A look at minimum direct gap and lattice parameter a in crystals of space group P3m1 that contain sulfur

For 9 crystals of space group P3m1 that contain sulfur, we calculated the minimum direct gap and lattice parameter a with LDA, using Quantum ESPRESSO 7.5, and gathered the results in the table. One property here is not a result of the calculations at all: the mean atomic mass follows from the formula alone.

<table>
<tr><th>crystal</th><th>mean atomic mass (u)</th><th>minimum direct gap (eV)</th><th>a (Å)</th></tr>
<tr><td>SrHfS3</td><td>72.5</td><td>1.6</td><td>4.3271</td></tr>
<tr><td>CaHfS3</td><td>62.9</td><td>1.4</td><td>4.2622</td></tr>
<tr><td>MgCdS2</td><td>50.2</td><td>1.8</td><td>4.0325</td></tr>
<tr><td>Zn2SeS</td><td>60.4</td><td>1.5</td><td>3.8299</td></tr>
<tr><td>ScInCS</td><td>51.0</td><td>1.2</td><td>3.7801</td></tr>
<tr><td>Al4Se3S</td><td>47.1</td><td>2.1</td><td>3.6545</td></tr>
<tr><td>ZrSeS</td><td>67.4</td><td>1.1</td><td>3.6443</td></tr>
<tr><td>Mo2Te2SeS</td><td>93.0</td><td>1.1</td><td>3.3313</td></tr>
<tr><td>Mo2TeS3</td><td>69.3</td><td>1.0</td><td>3.2090</td></tr>
</table>

There is a clear tendency here for a larger minimum direct gap to come with a larger lattice parameter a. Compare Al4Se3S with CaHfS3. Al4Se3S has a larger minimum direct gap, 2.1 eV against 1.4 eV, and still its lattice parameter a, at 3.6545 Å, is smaller than that of CaHfS3, at 4.2622 Å. Of all the crystals here, SrHfS3 has the largest lattice parameter a (4.3271 Å) and Mo2TeS3 the smallest (3.2090 Å).